This table holds calculated defect formation energy, outward shift of the neighbours and maximum shift of a host atom for 18 point defects in crystals that contain nitrogen. The method was PBEsol, and the program was VASP 6.6.1.

| crystal | crystal structure | defect | defect formation energy (eV) | mean outward shift of neighbours (Å) | max. shift of a host atom (Å) |
|---|---|---|---|---|---|
| Al2In5N7 | C2 | Al vacancy, cell of 27 atoms | 9.50 | 0.311 | 0.4 |
| YSc2N3 | P-3m1 | Y vacancy, cell of 35 atoms | 8.66 | 0.171 | 0.2 |
| Al2GaN3 | Cmc2_1 | Ga-on-N antisite (next to 1 Al and 3 Ga), cell of 24 atoms | 8.30 | 0.285 | 0.4 |
| GaAlN2 | Cm | Ga vacancy (site 1 of 3), cell of 23 atoms | 7.62 | 0.172 | 0.2 |
| Hf2CN | P2/m | Hf vacancy (site 4 of 4), cell of 23 atoms | 6.66 | 0.082 | 0.1 |
| Si5GeN8 | I-4 | N vacancy (next to 3 Si), cell of 27 atoms | 5.28 | -0.059 | 0.2 |
| TaNbN2 | Pmm2 | Nb vacancy (site 1 of 2), cell of 23 atoms | 4.10 | 0.078 | 0.1 |
| ZrWN2 | P-6 | W vacancy (site 3 of 3), cell of 35 atoms | 3.59 | 0.064 | 0.1 |
| AlGaIn2N4 | I-4 | In-on-Al antisite, +1.5% biaxial strain in the (001) plane, cell of 32 atoms | 3.25 | 0.207 | 0.2 |
| ScAlInN3 | P3m1 | N vacancy (next to 3 Al and 3 In), cell of 23 atoms | 2.63 | 0.034 | 0.1 |
| Ta2W2CN | P2/m | N vacancy, cell of 23 atoms | 2.23 | -0.019 | 0.0 |
| Ta3Nb2CN4 | P3m1 | C vacancy, cell of 39 atoms | 2.14 | 0.029 | 0.0 |
| GaInAsN | P3m1 | Ga-on-As antisite, cell of 36 atoms | 1.37 | 0.007 | 0.1 |
| TaNbCN | R3m | C-on-N antisite, cell of 28 atoms | 1.11 | -0.047 | 0.0 |
| TaMoN2 | P3m1 | Mo-on-Ta antisite (site 2 of 2), cell of 32 atoms | 0.79 | -0.004 | 0.0 |
| TiTaNbN3 | P-6 | Ta-on-Ti antisite, cell of 36 atoms | 0.31 | 0.011 | 0.0 |
| Zr2HfCN2 | P-3m1 | Hf-on-Zr antisite, cell of 24 atoms | -0.10 | -0.022 | 0.0 |
| AlGaInN3 | P3m1 | Al-on-Ga antisite (site 1 of 2), cell of 36 atoms | -1.69 | -0.048 | 0.0 |

Defect formation energy ranges from -1.69 eV for the Al-on-Ga antisite in AlGaInN3 to 9.50 eV for the Al vacancy in Al2In5N7. As a rule, though not in every case, the crystals with a higher defect formation energy also have a larger maximum shift of a host atom. An exception is the Hf vacancy in Hf2CN. Its defect formation energy, 6.66 eV, is higher than that of the In-on-Al antisite in AlGaIn2N4, 3.25 eV, but its maximum shift of a host atom, 0.1 Å, is smaller than the 0.2 Å of the In-on-Al antisite in AlGaIn2N4. The tendency likewise fails for the N vacancy in Ta2W2CN against the Ga-on-As antisite in GaInAsN: a higher defect formation energy (2.23 eV against 1.37 eV) goes with a smaller maximum shift of a host atom (0.0 Å against 0.1 Å). Energies are given for neutral defects, with the pure elements as the source and sink of atoms.